Each row of the table is one of 6 films with (100) faces. The columns give the band gap, electron affinity and ionisation energy from PBE+D4 calculations. VASP was used for all of them. Structure relaxation was done separately, with PBEsol.

| crystal | crystal structure | film | band gap (eV) | electron affinity (eV) | ionisation energy (eV) |
|---|---|---|---|---|---|
| Al2O3(100) | C2/m | 11.5 Å | 4.4 | 2.49 | 6.92 |
| CsLaCdN2(100) | Cmc2_1 | 7.4 Å | 0.3 | 2.18 | 2.48 |
| BaHCl(100) | P4/nmm | 4.3 Å | 3.9 | 1.49 | 5.36 |
| MgZn2Te3(100) | – | 11 Å, Te at the surface | 2.0 | 3.33 | 5.33 |
| Ga2PN(100) | Pmn2_1 | 3.5 Å | 2.6 | 2.99 | 5.61 |
| BaAl2Te4(100) | I422 | 8.5 Å | 2.1 | 3.39 | 5.46 |

The band gap and the ionisation energy tend to go together. A larger band gap mostly comes with a higher ionisation energy. BaHCl(100) and Ga2PN(100) do not fit the tendency. BaHCl(100) has a larger band gap (3.9 eV, against 2.6 eV for Ga2PN(100)). Its ionisation energy is lower all the same (5.36 eV, against 5.61 eV). Al2O3(100) has the largest band gap here, 4.4 eV. CsLaCdN2(100) has the smallest, 0.3 eV.